The following table contains calculated values of the mean nearest-neighbour distance, layer spacing, energy above the bulk and band gap for 11 sheets that contain antimony. The calculations were performed in CP2K 2026.2 with LDA.

```
crystal	form	mean nearest-neighbour distance (Å)	layer spacing (Å)	energy above the bulk (J/m²)	band gap (eV)
CuSbPCl	2 layers	2.48	7.0185	0.538	0.0
Ni2SbTe2	2 layers	2.55	7.7675	0.438	0.0
BiSbS3	3 layers	2.72	8.8533	0.284	0.3
GeSb2Se4	2 layers	2.75	12.6472	0.378	0.0
ScSbTe2Se	3 layers	2.82	9.7562	0.364	0.0
BiSb3Te3S3	2 layers	2.84	9.4801	0.407	0.2
InGeSbTe4	2 layers	2.92	13.1923	0.334	0.0
MnBiSbTe4	2 layers	2.93	13.3709	0.273	0.3
SbI3	3 layers	3.00	6.6693	0.152	2.0
SnSb2Te4	2 layers	3.03	13.5867	0.305	0.3
Bi5SbTe9	2 layers	3.05	10.0787	0.290	0.5
```

At 0.538 J/m², the energy above the bulk of CuSbPCl is the highest in this set. That of SbI3, at 0.152 J/m², is the lowest. The data indicate that energy above the bulk and band gap tend to move in opposite directions. A higher energy above the bulk is mostly accompanied by a smaller band gap.

One exception is BiSb3Te3S3, compared with InGeSbTe4. Although the energy above the bulk of BiSb3Te3S3 is higher (0.407 J/m² against 0.334 J/m²), its band gap (0.2 eV) is larger than that of InGeSbTe4 (0.0 eV). The results for Bi5SbTe9 and MnBiSbTe4 do not follow the tendency either. Bi5SbTe9 shows the higher energy above the bulk of the two (0.290 J/m² compared with 0.273 J/m²), whereas its band gap, at 0.5 eV, is larger than the value of 0.3 eV obtained for MnBiSbTe4.